## A comparison of formation energy and density in crystals that contain oxygen

For each of 11 crystals that contain oxygen, the formation energy and density given in the table were obtained from PBE calculations carried out with SIESTA.

| crystal | structure | formation energy (eV/atom) | density (g/cm³) |
|---|---|---|---|
| RbNa2BO3 | Pmmn | −2.086 | 3.2 |
| Mg2SnO4 | Pbam | −2.211 | 4.7 |
| MgGe2O5 | P-1 | −1.903 | 4.8 |
| NaAgO | P4/nmm | −0.568 | 5.3 |
| TiAlSb2O6 | Pmm2 | −1.988 | 5.4 |
| Sr2HfTiO6 | P4/mbm | −3.346 | 6.3 |
| Ba3ZrSn2O9 | Cmmm | −2.695 | 6.5 |
| TiTa2CrO8 | Imm2 | −2.820 | 7.2 |
| KRu2BiO6 | P4/mmm | −1.143 | 7.3 |
| ZnCdO2 | R-3m | −1.354 | 7.5 |
| ZrTaPb2O6 | P4/mmm | −2.380 | 9.2 |

The density ranges from 3.2 g/cm³ for RbNa2BO3 to 9.2 g/cm³ for ZrTaPb2O6. No clear relation between formation energy and density is apparent in this table.